Crystals of space group P2/m that contain iodine: lattice parameter b and mean nearest-neighbour distance

Calculations with PET-MAD-S 1.6 in UPET 0.3.1 gave the lattice parameter b and mean nearest-neighbour distance of 6 crystals of space group P2/m that contain iodine, which are collected in the table.

```
crystal    b (Å)  mean nearest-neighbour distance (Å)
Cs5RbI6   4.5705                                3.934
In4Sb3I3  4.6922                                2.914
MgInTe2I  4.1575                                2.877
MgInSe2I  3.9306                                2.696
MgAlSe2I  3.7099                                2.602
MgInS2I   3.7994                                2.587
```

The largest lattice parameter b in the table is that of In4Sb3I3, at 4.6922 Å, and the smallest is that of MgAlSe2I, at 3.7099 Å. In general, the lattice parameter b is larger where the mean nearest-neighbour distance is larger. Compared with In4Sb3I3, Cs5RbI6 has a larger mean nearest-neighbour distance, 3.934 Å against 2.914 Å. Its lattice parameter b, however, is smaller: 4.5705 Å against 4.6922 Å. The series MgInS2I 3.7994 Å, MgInSe2I 3.9306 Å, MgInTe2I 4.1575 Å replaces one element by the next heavier member of its group each time. The lattice parameter b increases at every step.